**Elastic constant C11, mean nearest-neighbour distance and bulk modulus calculated for crystals of two elements**

The table below gives elastic constant C11, mean nearest-neighbour distance and bulk modulus for 20 crystals of two elements. All values were obtained from Tersoff calculations carried out in LAMMPS.

| crystal | C11 (GPa) | mean nearest-neighbour distance (Å) | bulk modulus (GPa) |
|---|---|---|---|
| SiC (P6_3mc) | 485.5 | 1.871 | 224.3 |
| SiC (I-4m2) | 351.6 | 1.821 | 201.0 |
| ZnO (wurtzite) | 212.4 | 1.971 | 145.8 |
| Si9C (R3m) | 230.1 | 2.209 | 141.3 |
| Si13Ge (R3m) | 176.9 | 2.354 | 96.1 |
| Si9Ge (R3m) | 176.5 | 2.356 | 95.4 |
| Si9Ge (I-4) | 154.6 | 2.357 | 95.4 |
| Si11Ge3 (R3m) | 174.1 | 2.364 | 92.6 |
| Si7Ge3 (R3m) | 172.6 | 2.369 | 90.7 |
| Si9Ge5 (R3m) | 172.0 | 2.378 | 89.5 |
| Si7Ge5 (P3m1) | 167.0 | 2.378 | 88.0 |
| SiGe (R3) | 165.9 | 2.387 | 86.4 |
| SiGe (wurtzite) | 166.6 | 2.400 | 86.3 |
| SiGe (P6_3mc) | 165.4 | 2.391 | 86.3 |
| SiGe (P-3m1) | 165.4 | 2.382 | 86.2 |
| SiGe (R-3m) | 169.7 | 2.376 | 86.1 |
| Si5Ge9 (R3m) | 166.5 | 2.402 | 83.1 |
| SiGe9 (I-4m2) | 160.6 | 2.436 | 77.8 |
| GaAs (wurtzite) | 126.8 | 2.448 | 73.5 |
| GaAs (zinc blende) | 123.9 | 2.448 | 73.5 |

A higher elastic constant C11 is mostly accompanied by a smaller mean nearest-neighbour distance in this set, though not in every case. An example that departs from the trend is SiGe (wurtzite). Its elastic constant C11 of 166.6 GPa lies above the 154.6 GPa of Si9Ge (I-4), yet its mean nearest-neighbour distance is larger: 2.400 Å against 2.357 Å.